This table holds mean nearest-neighbour distance and density for 17 crystals that contain arsenic. The calculations used PBEsol as implemented in VASP.

```
crystal            mean nearest-neighbour distance (Å)  density (g/cm³)
Li2AlGa2As (P3m1)                               2.6308             4.00
GaAlAs2 (F-43m)                                 2.4547             4.49
VZn2AsO7 (C2/m)                                 1.7791             4.65
In5As4P (Cm)                                    2.6027             5.43
B6As3P2N (P3m1)                                 1.9073             4.33
BaSrAl2As2 (Pm)                                 2.7687             4.40
Ga2InAsP2 (Cm)                                  2.3985             4.79
Ca3BiAs2P (P-6m2)                               2.7450             3.45
In3AsP2 (Cc)                                    2.5592             5.07
GaIn5As6 (P3m1)                                 2.5886             5.54
Ga8As5P3 (R3m)                                  2.3971             4.91
BiAsO4 (I-4)                                    1.7984             4.07
AlNi4As3 (P-3m1)                                2.3900             7.34
ZnCdPb2As4 (I-4)                                2.5451             6.64
Al2AsN (P-4m2)                                  2.0809             3.81
GaBSbAs (Immm)                                  2.5174             6.34
Al2AsP (R-3m)                                   2.5478             3.90
```

AlNi4As3 has the highest density, at 7.34 g/cm³. Ca3BiAs2P has the lowest density, at 3.45 g/cm³. In this set, the mean nearest-neighbour distance does not follow the density in any clear way. The density of B6As3P2N is 4.33 g/cm³, close to the 4.40 g/cm³ of BaSrAl2As2. Yet the mean nearest-neighbour distance is 1.9073 Å for B6As3P2N and 2.7687 Å for BaSrAl2As2.